Crystals of the CsCl type, calculated bulk modulus, lattice parameter a, Debye temperature and formation energy

This table holds calculated bulk modulus, lattice parameter a, Debye temperature and formation energy for 10 crystals of the CsCl type. The calculations used PET-MAD-S 1.6 and were run in UPET 0.3.1.

```
crystal  bulk modulus (GPa)   a (Å)  elastic Debye temperature (K)  formation energy (eV/atom)
AlRu                  200.2  2.9807                            513                      -0.711
TiRu                  167.2  3.0735                            471                      -0.850
AlPd                  148.7  3.0514                            367                      -0.897
ZrOs                  173.6  3.2723                            304                      -0.625
ScAg                   77.8  3.4225                            291                      -0.271
TaW                   186.5  3.2303                            234                      -0.082
LuAu                   94.8  3.4933                            176                      -0.916
CsBr                   13.6  4.3244                            144                      -2.137
LaAg                   51.2  3.7959                            118                      -0.261
AuSn                   78.3  3.5081                             66                       0.064
```

Where the bulk modulus is higher, the lattice parameter a is mostly smaller. Compare ZrOs with AlPd. The bulk modulus is 173.6 GPa for ZrOs and 148.7 GPa for AlPd. The lattice parameter a is 3.2723 Å for ZrOs and 3.0514 Å for AlPd, so ZrOs has the larger lattice parameter a despite its higher bulk modulus. For AlRu the bulk modulus is 200.2 GPa, the highest value here. For CsBr it is 13.6 GPa, the lowest value.